Below, the table shows the maximum atomic spin moment and maximum gap near the Fermi level of 12 point defects in crystals that contain germanium, as we calculate them with LDA in SIESTA 5.4.2. The crystal structures come from an earlier relaxation with PBEsol.

\begin{tabular}{lrrrr}
\hline
crystal & crystal structure & defect & max. spin moment of an atom (μB) & max. gap near the Fermi level (eV) \\
\hline
Na3AlGeSe & Ima2 & Na vacancy (6-fold site), cell of 23 atoms & 0.28 & 0.407 \\
Na2GeO3 & Cmc2\_1 & Ga-doped, cell of 36 atoms & 0.36 & 2.826 \\
Sr2GeO4 & Ama2 & F-doped, cell of 42 atoms & 0.37 & 1.679 \\
Si2GeN4 & P2\_1/m & C-doped, cell of 28 atoms & 0.51 & 2.543 \\
Si5GeN8 & I-4 & Si vacancy (site 2 of 2), cell of 27 atoms & 0.51 & 2.568 \\
Si2GeSnO8 & Immm & Ta-doped, cell of 48 atoms & 0.52 & 2.200 \\
Mg2GeSnO6 & R3 & Ge vacancy, cell of 39 atoms & 0.53 & 2.652 \\
Mg2SiGeO6 & R3 & Ge vacancy, cell of 39 atoms & 0.55 & 3.738 \\
GeO2 & P4\_2/mnm & N-doped, cell of 24 atoms & 0.68 & 0.589 \\
Zr2SiGeO8 & I-4 & Zr vacancy (site 2 of 2), cell of 23 atoms & 0.72 & 3.201 \\
SiGeN2O & P2\_1 & Si vacancy, cell of 29 atoms & 0.84 & 3.053 \\
CrGeTe3 & – & Te-on-Cr antisite, sheet, cell of 30 atoms & 2.87 & 0.433 \\
\hline
\end{tabular}

We find no clear connection between the maximum atomic spin moment and the maximum gap near the Fermi level of these crystals.